**Calculated band gaps for crystals of space group P6_3/mmc that contain oxygen**

We used CP2K with PBEsol to calculate the band gaps of 6 crystals of space group P6_3/mmc that contain oxygen. The table shows what came out. The geometries were relaxed first, using r2SCAN, and then kept fixed for these calculations. Unlike the other columns, the mean atomic mass is taken from the formula and not from the calculations.

```
crystal	band gap (eV)	mean atomic mass (u)
BaCoO3	0.000	49
Mg2In2O5	1.340	40
SrNiO3	1.050	39
Ga2O3	2.053	37
Al11InO17	3.750	24
SiO2	5.465	20
```

When we compare the mean atomic mass with the band gap, we see that a higher mean atomic mass usually comes with a smaller band gap. Mg2In2O5 and SrNiO3 depart from this pattern. The mean atomic mass is higher for Mg2In2O5 (40 u) than for SrNiO3 (39 u), yet the band gap of Mg2In2O5, at 1.340 eV, is larger than the 1.050 eV found for SrNiO3. SiO2 comes out with the largest band gap in the table, 5.465 eV, while BaCoO3 has the smallest, 0.000 eV.